# Heat capacity at 300 K and entropy at 298 K for a set of crystals that contain platinum

All entries are calculated values: the heat capacity at 300 K and entropy at 298 K of 10 crystals that contain platinum, computed with PBEsol using Quantum ESPRESSO 7.5.

| crystal | isobaric heat capacity at 300 K (J/(K·mol of atoms)) | entropy at 298 K (J/(K·mol of atoms)) |
|---|---|---|
| Ti3Pt (Pm-3n) | 24.45 | 31.78 |
| BaPt2 (cubic Laves) | 25.29 | 44.32 |
| CdPtF6 (R-3) | 20.93 | 26.89 |
| HfPtSi (half-Heusler) | 23.29 | 31.53 |
| PtRu2 (CdI2 type) | 24.61 | 32.72 |
| PtSi (Pnma) | 23.04 | 30.99 |
| PtS (P4_2/mmc) | 21.58 | 28.06 |
| NaPt2 (cubic Laves) | 24.51 | 37.30 |
| PtWMo2 (P4/mmm) | 24.68 | 35.55 |
| PtSi2 (fluorite) | 22.61 | 26.86 |

- The entropy at 298 K ranges from 26.86 J/(K·mol of atoms) for PtSi2 to 44.32 J/(K·mol of atoms) for BaPt2.
- Heat capacity at 300 K and entropy at 298 K are positively correlated in this set: crystals whose heat capacity at 300 K is higher mostly have a higher entropy at 298 K.
- PtRu2 and NaPt2 run counter to this tendency. With 24.61 J/(K·mol of atoms), PtRu2 has a higher heat capacity at 300 K than NaPt2 with 24.51 J/(K·mol of atoms), but a lower entropy at 298 K: 32.72 J/(K·mol of atoms) compared with 37.30 J/(K·mol of atoms).